For 9 crystals that contain copper, the Fermi velocity and density of states near the Fermi level were calculated with PBE, using VASP. The results are given in the table below. The structures entering these calculations were taken from an earlier relaxation with PBEsol. The column of mean atomic mass requires no calculation, as it is determined by the formula.

| crystal | structure | mean atomic mass (u) | mean Fermi velocity (×10⁵ m/s) | DOS within 0.2 eV of the Fermi level (states/eV per atom) |
|---|---|---|---|---|
| CuPS2 | Amm2 | 40 | 5.194 | 0.31 |
| Co2NiCu | P3m1 | 60 | 3.538 | 0.78 |
| CoNiCu | I4mm | 60 | 3.218 | 0.88 |
| SrGaCu2 | R-3m | 71 | 6.142 | 0.49 |
| LaCu2 | P6/mmm | 89 | 5.373 | 0.62 |
| CoCuSn2 | P-3m1 | 90 | 5.493 | 0.64 |
| NiCu2Pt | Cm | 95 | 2.757 | 0.88 |
| InCuSn | Amm2 | 99 | 11.065 | 0.34 |
| CoCuW2 | P4/mmm | 123 | 3.619 | 0.86 |

Crystals with a higher Fermi velocity tend to have a lower density of states near the Fermi level. The tendency does not hold for every pair. For SrGaCu2, the Fermi velocity is higher than for CuPS2 (6.142 ×10⁵ m/s and 5.194 ×10⁵ m/s), but the density of states near the Fermi level is higher (0.49 states/eV per atom and 0.31 states/eV per atom). The 3 crystals that contain nickel have a mean density of states near the Fermi level of 0.85 states/eV per atom, while the others have a mean of 0.54 states/eV per atom.